# Computed distance to the site's neighbours and change in volume per atom of point defects in crystals that contain phosphorus

We ran rev-vdW-DF2 calculations in CP2K on 11 point defects in crystals that contain phosphorus, and the table shows the resulting distance to the site's neighbours and change in volume per atom.

```
crystal      crystal structure                      defect  mean distance to neighbours (Å)  change in volume (%)
Nb4AsP3                     C2                      25% Hf                           2.6212                  2.98
Ga2In3As3P2                R3m                    16.7% Te                           2.8881                  3.84
Nb2AsP                    Imm2                      20% Si                           2.6065                  0.62
Al2Ga4PN5                 P3m1                        5% O                           2.0325                  0.79
In3P2N                    P3m1   S-doped, cell of 24 atoms                           2.6997                  4.44
Al2In4Sb3P3                 Cm                    16.7% Ge                           2.7553                  0.05
Al2PN                      R3m  Si-doped, cell of 28 atoms                           2.3864                  4.42
ZnSnP2                   I-42d   Y-doped, cell of 32 atoms                           2.6786                  1.06
AlB3P4                   P-4m2                      25% Se                           2.1614                  5.34
In4SbP3                  P-43m  Si-doped, cell of 32 atoms                           2.5663                 -1.70
TaNb2P3                   Fdd2                      25% Zr                           2.5983                  1.40
```

Of all the crystals in the table, AlB3P4 with 25% Se has the largest change in volume per atom at 5.34 %, while Si-doped In4SbP3 has the smallest at -1.70 %. We could not find any clear connection between the change in volume per atom and the distance to the site's neighbours in these crystals.